Mean nearest-neighbour distance, in-plane Young's modulus and band gap in a set of single layers that contain germanium

For 7 single layers that contain germanium, the table gives the mean nearest-neighbour distance, in-plane Young's modulus and band gap. These values come from calculations with PBE, carried out in CP2K.

| crystal | mean nearest-neighbour distance (Å) | in-plane Young's modulus (N/m) | band gap (eV) |
|---|---|---|---|
| GeC | 1.875 | 141.56 | 2.1 |
| GeIBr | 2.913 | 23.19 | 2.3 |
| GeSnC2 | 1.924 | 116.13 | 1.7 |
| Ge3SnC4 | 1.901 | 127.25 | 2.1 |
| Ge | 2.375 | 47.80 | 0.0 |
| GeI2 | 3.048 | 23.92 | 2.1 |
| CdGeCl6 | 2.390 | 15.03 | 2.4 |

The in-plane Young's modulus spans from 15.03 N/m for CdGeCl6 up to 141.56 N/m for GeC. If we compare the mean nearest-neighbour distance with the in-plane Young's modulus, the one generally rises as the other falls, though not in every case. GeI2 does not fit this tendency: its mean nearest-neighbour distance is larger than that of CdGeCl6 (3.048 Å against 2.390 Å), yet its in-plane Young's modulus is higher (23.92 N/m against 15.03 N/m). Grouping by whether they contain carbon, we find a mean in-plane Young's modulus of 128.31 N/m for the 3 that do and 27.48 N/m for those that do not.